Calculated density of states near the Fermi level, lattice parameter b, volume per atom and lattice parameter c for crystals of space group C2/m

This table gives 7 crystals of space group C2/m with their density of states near the Fermi level, lattice parameter b, volume per atom and lattice parameter c, calculated in VASP with BEEF-vdW.

| crystal | DOS within 0.2 eV of the Fermi level (states/eV per atom) | b (Å) | volume per atom (Å³) | c (Å) |
|---|---|---|---|---|
| Al4CuRh | 0.299 | 3.59 | 14.5 | 5.9655 |
| Al4NiCu | 0.413 | 3.68 | 14.1 | 5.6799 |
| MoP2 | 0.246 | 3.17 | 14.7 | 7.5158 |
| VP2 | 0.158 | 3.10 | 13.7 | 7.1719 |
| Al4CoCu | 0.331 | 3.50 | 13.8 | 5.9088 |
| WP2 | 0.306 | 3.19 | 14.8 | 7.5044 |
| Al4CuRu | 0.229 | 3.21 | 14.3 | 6.3875 |

Crystals with a higher density of states near the Fermi level mostly have a larger lattice parameter b, with some exceptions. One exception: the density of states near the Fermi level of MoP2 is higher than that of Al4CuRu, 0.246 states/eV per atom against 0.229 states/eV per atom, yet its lattice parameter b, 3.17 Å, is smaller than 3.21 Å. Crystals that contain phosphorus (3 of them) average 0.237 states/eV per atom in density of states near the Fermi level. The others average 0.318 states/eV per atom.